For 7 crystals that contain caesium we compute the mean nearest-neighbour distance, density and band gap with LAK, using VASP, and collect the results in the table below.

```
crystal,structure,mean nearest-neighbour distance (Å),density (g/cm³),band gap (eV)
CsHgBr3,cubic perovskite,3.074,5.199,0.00
Cs4GePb3Br12,Im-3m,3.151,4.445,2.02
Cs4SnPb3Br12,Im-3m,3.214,4.388,1.95
Cs2Cd2Br3Cl3,R-3m,2.939,4.288,1.97
Cs2PbCl6,Fm-3m,2.818,3.991,1.48
Cs2SnCl6,Fm-3m,2.732,3.556,3.32
Cs2ZrCl6,Fm-3m,2.755,3.366,4.13
```

A higher density tends to go with a larger mean nearest-neighbour distance in this table. CsHgBr3 and Cs4SnPb3Br12 depart from the trend. With a density of 5.199 g/cm³, CsHgBr3 exceeds Cs4SnPb3Br12 (4.388 g/cm³), yet the mean nearest-neighbour distance of CsHgBr3, 3.074 Å, is smaller than that of Cs4SnPb3Br12, 3.214 Å. The mean density is 4.580 g/cm³ among the 4 crystals that contain bromine and 3.638 g/cm³ among the others.